For 8 indium-doped crystals we calculated the substitution energy, change in volume per atom and maximum gap near the Fermi level with PBEsol, using VASP. The results are collected in the table below.

<table>
<tr><th>crystal</th><th>crystal structure</th><th>defect</th><th>substitution energy (eV)</th><th>change in volume (%)</th><th>max. gap near the Fermi level (eV)</th></tr>
<tr><td>Mg2TiGeO6</td><td>R3</td><td>In-doped, cell of 40 atoms</td><td>6.925</td><td>1.797</td><td>3.157</td></tr>
<tr><td>MgO</td><td>rock salt</td><td>In-doped, cell of 32 atoms</td><td>5.562</td><td>4.652</td><td>3.415</td></tr>
<tr><td>MgZnO2</td><td>P4/mmm</td><td>In-doped, cell of 32 atoms</td><td>4.511</td><td>4.011</td><td>1.173</td></tr>
<tr><td>Mg2Pt3O8</td><td>R-3m</td><td>In-doped, cell of 26 atoms</td><td>3.098</td><td>2.333</td><td>1.602</td></tr>
<tr><td>MgZnSiO4</td><td>I2_12_12_1</td><td>In-doped, cell of 28 atoms</td><td>1.737</td><td>3.815</td><td>2.473</td></tr>
<tr><td>ZnN2O6</td><td>Pa-3</td><td>In-doped, cell of 36 atoms</td><td>1.491</td><td>1.251</td><td>3.200</td></tr>
<tr><td>GaAlAs2</td><td>P-4m2</td><td>In-doped, cell of 32 atoms</td><td>0.298</td><td>1.357</td><td>0.962</td></tr>
<tr><td>Mg3CdO4</td><td>Amm2</td><td>In-doped, cell of 32 atoms</td><td>-0.280</td><td>0.353</td><td>1.682</td></tr>
</table>

The substitution energy and the change in volume per atom broadly increase together across the table. The comparison of In-doped Mg2TiGeO6 with In-doped MgZnO2 runs counter to this trend. Although In-doped Mg2TiGeO6 has the higher substitution energy of the two (6.925 eV against 4.511 eV), its change in volume per atom is smaller (1.797 % against 4.011 %).